Listed below are 9 point defects in crystals that contain bismuth together with their outward shift of the neighbours, maximum shift of a host atom and defect formation energy. All values were calculated with r2SCAN using VASP.

```
crystal	crystal structure	defect	mean outward shift of neighbours (Å)	max. shift of a host atom (Å)	defect formation energy (eV)
KMnBi	P4/nmm	Mn vacancy, cell of 23 atoms	-0.063	0.1	1.44
NaTi2BiO6	R3	Bi-on-Na antisite, cell of 40 atoms	-0.058	0.1	4.34
Bi2S2O	–	S vacancy (1-fold site), sheet, cell of 19 atoms	-0.944	0.9	1.74
BiSb7	R3m	Bi-on-Sb antisite (site 3 of 3), cell of 32 atoms	0.035	0.1	0.01
Na3BiO4	P2/c	Na vacancy (site 3 of 3), cell of 31 atoms	0.088	0.2	4.57
Ba2BiSbCl2O4	Amm2	Ba vacancy (site 1 of 2), cell of 29 atoms	0.165	0.9	8.70
ScAl2BiO6	R3	Al vacancy (site 2 of 2), cell of 39 atoms	0.167	0.3	10.38
Bi2SeO2	I4/mmm	Bi vacancy, cell of 24 atoms	0.175	0.2	4.46
ScGeBiTe4	–	Bi-on-Sc antisite, sheet, cell of 28 atoms	0.151	0.3	2.62
```

A tendency can be seen for the defect formation energy to be higher in crystals whose outward shift of the neighbours is larger. The Bi-on-Sb antisite in BiSb7 and the S vacancy in Bi2S2O go against this. Although the outward shift of the neighbours of the Bi-on-Sb antisite in BiSb7 (0.035 Å) is larger than that of the S vacancy in Bi2S2O (−0.944 Å), a lower defect formation energy is obtained for the Bi-on-Sb antisite in BiSb7: 0.01 eV against 1.74 eV. Likewise, the Bi vacancy in Bi2SeO2 is found to have a larger outward shift of the neighbours than the Ba vacancy in Ba2BiSbCl2O4 (0.175 Å and 0.165 Å, respectively), yet a defect formation energy that is lower (4.46 eV and 8.70 eV). Among the listed crystals, the outward shift of the neighbours is largest for the Bi vacancy in Bi2SeO2, at 0.175 Å, and smallest for the S vacancy in Bi2S2O, at −0.944 Å. Only neutral defects are considered, and atoms are taken to be exchanged with the pure elements in the energies given.